For 8 crystals that contain gadolinium, the net spin moment per atom and degree of spin polarisation near the Fermi level were calculated with LDA, using PySCF, and are collected in the following table. Structural relaxation had been carried out beforehand with PBEsol. The mean atomic mass in the table was not calculated but follows from the formula of each crystal.

\begin{tabular}{lrrrr}
\hline
crystal & structure & net moment per atom (μB) & degree of spin polarisation (\%) & mean atomic mass (u) \\
\hline
GdAg & CsCl type & 3.816 & 28 & 133 \\
GdSn3 & Cu3Au type & 1.799 & 0 & 128 \\
GdCd & CsCl type & 3.901 & 17 & 135 \\
GdC2 & I4/mmm & 2.358 & 3 & 60 \\
GdYGe2 & Amm2 & 1.827 & 5 & 98 \\
GdPt3 & Cu3Au type & 1.757 & 3 & 186 \\
GdAl2 & cubic Laves & 2.501 & 12 & 70 \\
SmGd & NiAs type & 7.259 & 58 & 154 \\
\hline
\end{tabular}

The net spin moment per atom ranges from 1.757 μB for GdPt3 to 7.259 μB for SmGd. The degree of spin polarisation near the Fermi level and the net spin moment per atom broadly rise together: the crystals with a higher degree of spin polarisation near the Fermi level mostly have a larger net spin moment per atom. Against this tendency, GdAg has a higher degree of spin polarisation near the Fermi level than GdCd (28 % against 17 %) and still a smaller net spin moment per atom (3.816 μB against 3.901 μB).